### Calculated mean nearest-neighbour distance and density for crystals that contain germanium

Below you'll find mean nearest-neighbour distance and density of 16 crystals that contain germanium, as calculated with SevenNet-l3i5 in SevenNet. The column for mean atomic mass doesn't depend on the calculations at all, only on the formula.

| crystal | structure | mean atomic mass (u) | mean nearest-neighbour distance (Å) | density (g/cm³) |
|---|---|---|---|---|
| GePbH2O4 | I-42d | 43.23 | 1.4707 | 6.0 |
| SiGeO4 | R-3m | 27.45 | 1.6430 | 2.4 |
| SiGeN2O | P2_1 | 28.95 | 1.7057 | 3.7 |
| Zr2SiGeO8 | I-4m2 | 34.26 | 1.7794 | 4.8 |
| LiTaGeO5 | C2/c | 42.56 | 1.8461 | 5.4 |
| Hf2Si3GeN8 | Cm | 44.71 | 1.8621 | 7.0 |
| ZrHfGe2O8 | P-1 | 45.25 | 1.9410 | 6.6 |
| ZrGe3Sn2O9 | P-3m1 | 46.03 | 2.0939 | 5.4 |
| Hf2GeO6 | P-3m1 | 58.40 | 2.1150 | 9.3 |
| Ba3GeO5 | I4/mcm | 62.73 | 2.2123 | 5.8 |
| NiIrGe | P6_3/mmc | 107.85 | 2.4515 | 13.7 |
| SiGe15 | P3m1 | 69.85 | 2.4761 | 4.9 |
| ZnCo2Ge | Heusler | 63.97 | 2.4871 | 9.0 |
| Ge4Te2SeS | Pmm2 | 82.09 | 2.6801 | 5.2 |
| WGe2 | I4/mmm | 109.70 | 2.6966 | 11.8 |
| In2Ge2Te4S | Cm | 101.93 | 2.7412 | 5.6 |

There is a tendency for mean atomic mass and mean nearest-neighbour distance to rise together: where the mean atomic mass is higher, the mean nearest-neighbour distance is usually larger too. An exception shows up with GePbH2O4, whose mean atomic mass of 43.23 u is higher than that of SiGeN2O (28.95 u). Its mean nearest-neighbour distance, 1.4707 Å, is nonetheless smaller than the 1.7057 Å of SiGeN2O. The same thing happens with NiIrGe and ZnCo2Ge. Although NiIrGe has a higher mean atomic mass (107.85 u vs. 63.97 u), its mean nearest-neighbour distance is smaller, with 2.4515 Å for NiIrGe against 2.4871 Å for ZnCo2Ge. In2Ge2Te4S has the largest mean nearest-neighbour distance here (2.7412 Å), and GePbH2O4 the smallest (1.4707 Å).

Calculations like these do not show whether all of these crystals can actually be made, and some exist only on paper.